The table below lists the density of states near the Fermi level, maximum atomic spin moment, distance to the site's neighbours and change in volume per atom of 14 point defects in crystals that contain manganese, all calculated with PBEsol in the unnamed plane-wave code.

```json
[
  {"crystal": "Mn3SnC", "crystal structure": "Pm-3m", "defect": "N-doped, cell of 35 atoms", "DOS within 0.4 eV of the Fermi level (states/eV per atom)": 0.80, "max. spin moment of an atom (μB)": 0.9, "mean distance to neighbours (Å)": 1.897, "change in volume (%)": -0.3},
  {"crystal": "LaMn2Ge2", "crystal structure": "I4/mmm", "defect": "Al-doped, cell of 25 atoms", "DOS within 0.4 eV of the Fermi level (states/eV per atom)": 0.72, "max. spin moment of an atom (μB)": 2.0, "mean distance to neighbours (Å)": 2.445, "change in volume (%)": 0.6},
  {"crystal": "MnB2", "crystal structure": "P6/mmm", "defect": "Se-doped, cell of 24 atoms", "DOS within 0.4 eV of the Fermi level (states/eV per atom)": 0.44, "max. spin moment of an atom (μB)": 2.1, "mean distance to neighbours (Å)": 1.981, "change in volume (%)": 9.4},
  {"crystal": "MnNiP", "crystal structure": "P-62m", "defect": "16.7% Pt", "DOS within 0.4 eV of the Fermi level (states/eV per atom)": 0.62, "max. spin moment of an atom (μB)": 2.2, "mean distance to neighbours (Å)": 2.352, "change in volume (%)": 3.9},
  {"crystal": "Mn2Fe2Co", "crystal structure": "I4mm", "defect": "Pd-doped, cell of 25 atoms", "DOS within 0.4 eV of the Fermi level (states/eV per atom)": 1.20, "max. spin moment of an atom (μB)": 2.4, "mean distance to neighbours (Å)": 2.525, "change in volume (%)": 0.9},
  {"crystal": "MnAlCo2", "crystal structure": "Heusler", "defect": "6.25% Ni", "DOS within 0.4 eV of the Fermi level (states/eV per atom)": 0.61, "max. spin moment of an atom (μB)": 2.7, "mean distance to neighbours (Å)": 2.454, "change in volume (%)": 0.4},
  {"crystal": "MnTe2", "crystal structure": "Pa-3", "defect": "As-doped, cell of 24 atoms", "DOS within 0.4 eV of the Fermi level (states/eV per atom)": 0.93, "max. spin moment of an atom (μB)": 3.0, "mean distance to neighbours (Å)": 2.604, "change in volume (%)": 6.3},
  {"crystal": "MnFeCo2Ni4", "crystal structure": "Pmm2", "defect": "12.5% Cu", "DOS within 0.4 eV of the Fermi level (states/eV per atom)": 0.97, "max. spin moment of an atom (μB)": 3.0, "mean distance to neighbours (Å)": 2.487, "change in volume (%)": 0.4},
  {"crystal": "Mn2IrGe", "crystal structure": "F-43m", "defect": "As-doped, cell of 32 atoms", "DOS within 0.4 eV of the Fermi level (states/eV per atom)": 0.71, "max. spin moment of an atom (μB)": 3.1, "mean distance to neighbours (Å)": 2.513, "change in volume (%)": 0.2},
  {"crystal": "MnPdGe", "crystal structure": "P-62m", "defect": "Co-doped, cell of 27 atoms", "DOS within 0.4 eV of the Fermi level (states/eV per atom)": 0.50, "max. spin moment of an atom (μB)": 3.4, "mean distance to neighbours (Å)": 2.756, "change in volume (%)": -0.3},
  {"crystal": "MnPtSn", "crystal structure": "half-Heusler", "defect": "12.5% Ir", "DOS within 0.4 eV of the Fermi level (states/eV per atom)": 0.62, "max. spin moment of an atom (μB)": 3.6, "mean distance to neighbours (Å)": 2.622, "change in volume (%)": -0.3},
  {"crystal": "MnPt3", "crystal structure": "Cu3Au type", "defect": "Al-doped, cell of 32 atoms", "DOS within 0.4 eV of the Fermi level (states/eV per atom)": 0.72, "max. spin moment of an atom (μB)": 3.8, "mean distance to neighbours (Å)": 2.715, "change in volume (%)": -0.2},
  {"crystal": "ThMnSe3", "crystal structure": "Cmcm", "defect": "5.56% P", "DOS within 0.4 eV of the Fermi level (states/eV per atom)": 0.36, "max. spin moment of an atom (μB)": 3.9, "mean distance to neighbours (Å)": 2.725, "change in volume (%)": -2.7},
  {"crystal": "MnPt5P", "crystal structure": "P4/mmm", "defect": "Ag-doped, cell of 28 atoms", "DOS within 0.4 eV of the Fermi level (states/eV per atom)": 0.40, "max. spin moment of an atom (μB)": 4.0, "mean distance to neighbours (Å)": 2.545, "change in volume (%)": 0.5}
]
```

There is a rough trend that the maximum atomic spin moment is larger where the distance to the site's neighbours is larger. The trend breaks for Co-doped MnPdGe and Ag-doped MnPt5P. Co-doped MnPdGe has a distance to the site's neighbours of 2.756 Å and Ag-doped MnPt5P one of 2.545 Å, yet the maximum atomic spin moment is 3.4 μB for Co-doped MnPdGe and 4.0 μB for Ag-doped MnPt5P, so smaller for Co-doped MnPdGe. With a distance to the site's neighbours of 2.525 Å for Pd-doped Mn2Fe2Co and 2.545 Å for Ag-doped MnPt5P, the two are almost equal there, yet the maximum atomic spin moment is 2.4 μB against 4.0 μB. Ag-doped MnPt5P comes out with the largest maximum atomic spin moment, at 4.0 μB, while N-doped Mn3SnC has the smallest maximum atomic spin moment, at 0.9 μB.